Using LDA in GPAW, we obtained the Fermi velocity and density of states near the Fermi level of 20 crystals that contain palladium. The table shows them. We used structures relaxed with PBEsol. The mean atomic mass comes from the chemical formula, not from the calculations.

| crystal | structure | mean Fermi velocity (×10⁵ m/s) | DOS within 0.2 eV of the Fermi level (states/eV per atom) | mean atomic mass (u) |
|---|---|---|---|---|
| CdPd | P4/mmm | 11.04 | 0.2 | 109 |
| MgPd | P4/mmm | 9.34 | 0.3 | 65 |
| InAuPdSn | P3m1 | 7.93 | 0.5 | 134 |
| PdPtSi | I-4m2 | 6.75 | 0.4 | 110 |
| PdTe2 | CdI2 type | 6.38 | 0.5 | 121 |
| AuPd2Sn | P3m1 | 5.23 | 0.5 | 132 |
| ZnPd3 | Cmmm | 3.87 | 0.8 | 96 |
| CoPd | R-3m | 3.54 | 1.1 | 83 |
| PdPt | R-3m | 3.49 | 1.8 | 151 |
| Co3Pd | Imm2 | 3.32 | 0.9 | 71 |
| FeCo2Pd | I4/mmm | 3.12 | 1.0 | 70 |
| Co2PdPt | C2/m | 3.11 | 1.1 | 105 |
| FePd2Pt | Pmmm | 3.09 | 1.0 | 116 |
| CoPdPtRu | Pmmm | 3.01 | 1.6 | 115 |
| FeCo2Pd | Pmmm | 2.81 | 1.0 | 70 |
| FePd | P-3m1 | 2.79 | 1.1 | 81 |
| CoNiPd2 | P3m1 | 2.79 | 1.3 | 83 |
| CoNiPd2 | P-6m2 | 2.57 | 1.3 | 83 |
| Fe2CoPd | P-6m2 | 2.32 | 1.2 | 69 |
| NiPd | P-3m1 | 2.04 | 2.0 | 83 |

In most cases, a higher Fermi velocity goes with a lower density of states near the Fermi level. PdPt and FeCo2Pd (Pmmm) go against this trend. The Fermi velocity of PdPt is higher (3.49 ×10⁵ m/s against 2.81 ×10⁵ m/s). Yet its density of states near the Fermi level is higher: 1.8 states/eV per atom against 1.0 states/eV per atom. The 9 crystals that contain cobalt have a mean Fermi velocity of 2.95 ×10⁵ m/s. The others have a mean of 5.63 ×10⁵ m/s. The Fermi velocity ranges from 2.04 ×10⁵ m/s for NiPd to 11.04 ×10⁵ m/s for CdPd.